## A table of computed formation energy, density and mean nearest-neighbour distance for crystals of the Cu3Au type that contain iridium

This table gives computed formation energy, density and mean nearest-neighbour distance for 7 crystals of the Cu3Au type that contain iridium. The calculations used PBE as implemented in Quantum ESPRESSO. The mean atomic mass is not a computed result. It follows directly from the chemical formula.

```
crystal  formation energy (eV/atom)  mean atomic mass (u)  density (g/cm³)  mean nearest-neighbour distance (Å)
PdIr3                        0.1862                170.77             19.3                                2.747
Pd3Ir                        0.1454                127.87             14.1                                2.770
CoIr3                        0.0597                158.90             19.4                                2.678
FeIr3                       -0.0323                158.13             18.8                                2.706
NbIr3                       -0.6135                167.39             18.5                                2.772
TaIr3                       -0.6799                189.40             20.9                                2.773
ZrIr3                       -0.7334                166.97             17.6                                2.812
```

At 2.812 Å, ZrIr3 shows the largest mean nearest-neighbour distance of the set. CoIr3 shows the smallest, with 2.678 Å. Crystals with a larger mean nearest-neighbour distance tend to have a lower formation energy. The trend is not strict. PdIr3 and CoIr3 run against this trend. PdIr3 has the larger mean nearest-neighbour distance (2.747 Å against 2.678 Å). Yet its formation energy is higher (0.1862 eV/atom against 0.0597 eV/atom).